# Comparing change in volume per atom, substitution energy and distance to the site's neighbours across aluminium-doped crystals that contain tellurium

All values in the table are calculated results: the change in volume per atom, substitution energy and distance to the site's neighbours of 10 aluminium-doped crystals that contain tellurium, obtained with MACE-MPA-0+D3(BJ) in MACE 0.3.16.

| crystal | crystal structure | defect | change in volume (%) | substitution energy (eV) | mean distance to neighbours (Å) |
|---|---|---|---|---|---|
| Hg2TeSe | R3m | Al-doped, cell of 28 atoms | −1.9 | −0.88 | 2.489 |
| MgZnCd2Te4 | I-4 | Al-doped, cell of 32 atoms | −1.7 | 0.53 | 2.670 |
| MgZnTe2 | R3m | Al-doped, cell of 28 atoms | −1.4 | 0.34 | 2.661 |
| ZnCdTe2 | P3m1 | Al-doped, cell of 32 atoms | −1.4 | 0.18 | 2.651 |
| Sb2TeSeS | P2/m | Al-doped, cell of 40 atoms | −1.2 | −0.96 | 2.705 |
| Te6Br2O11 | Cmcm | Al-doped, cell of 38 atoms | −1.1 | −2.46 | 1.784 |
| CdTe | P3_121 | Al-doped, cell of 24 atoms | −0.9 | 0.23 | 2.693 |
| GaIn3TeSe3 | P3m1 | Al-doped, cell of 32 atoms | −0.1 | −0.15 | 2.547 |
| ZnHgTeS | Pmm2 | Al-doped, cell of 32 atoms | 0.7 | −0.01 | 2.480 |
| As2Te3 | C2/m | Al-doped, cell of 30 atoms | 0.9 | −0.52 | 2.726 |

The distance to the site's neighbours and the substitution energy do not seem to be connected in any clear way here. Al-doped MgZnCd2Te4 and Al-doped Sb2TeSeS have nearly the same distance to the site's neighbours (2.670 Å and 2.705 Å), but their substitution energies are clearly different (0.53 eV and −0.96 eV).

The defect energies are for neutral defects, where atoms are exchanged with the pure elements.